The following table gives the elastic constant C44, longitudinal speed of sound, formation energy and minimum optical phonon frequency of 18 crystals of three elements, as calculated in UPET with PET-OMAD-S+D3(BJ).

```
crystal       structure  C44 (GPa)  longitudinal speed of sound (km/s)  formation energy (eV/atom)  min. optical phonon at Γ (cm⁻¹)
Sc6GaN7            R-3m        127                               9.154                     -1.9538                            89.70
K2BaS2            P-3m1         17                               3.980                     -1.5865                            88.93
Hf3Si3N8            P-6         48                               5.424                     -1.3096                          -123.77
ZrRhAs     half-Heusler         78                               5.654                     -1.0241                           198.12
Mg3TeSe2         P6_3mc         11                               4.074                     -1.0209                            21.95
HfRhAs     half-Heusler         73                               4.774                     -0.9621                           182.32
Mg5Te3Se2         I-4m2         15                               3.892                     -0.9103                            32.96
TiRhAs     half-Heusler         71                               5.546                     -0.8835                           225.90
LuInN2         I4_1/amd        150                               5.748                     -0.8525                           135.23
Ga4InN5           I-4m2        114                               6.684                     -0.5289                            90.62
Zn3Te2Se           P3m1         20                               3.950                     -0.3844                            26.23
Ga5In3N8           P3m1         57                               6.256                     -0.3843                            39.56
BiPS4               I-4         19                               3.797                     -0.3512                            52.39
Si4GeC5             R3m        143                              10.626                     -0.1701                           128.87
Si7SnC8             R3m        126                              10.157                     -0.1113                            72.92
Si5GeC4             I-4        146                               9.296                     -0.0378                           208.12
Ga2InSb3           P3m1         20                               3.715                     -0.0243                            29.87
Si4SnC5             R3m        117                               9.514                      0.0013                            97.38
```

At the upper end of the minimum optical phonon frequency values is TiRhAs, with 225.90 cm⁻¹. At the lower end is Hf3Si3N8, with -123.77 cm⁻¹. In most cases, a higher elastic constant C44 goes together with a higher minimum optical phonon frequency. Comparing Sc6GaN7 with TiRhAs shows an exception. The elastic constant C44 of Sc6GaN7 is higher (127 GPa against 71 GPa), while its minimum optical phonon frequency is lower (89.70 cm⁻¹ against 225.90 cm⁻¹). Negative values in the phonon frequency table are the usual way of listing imaginary frequencies. Any such entry means the structure, as given, is not stable.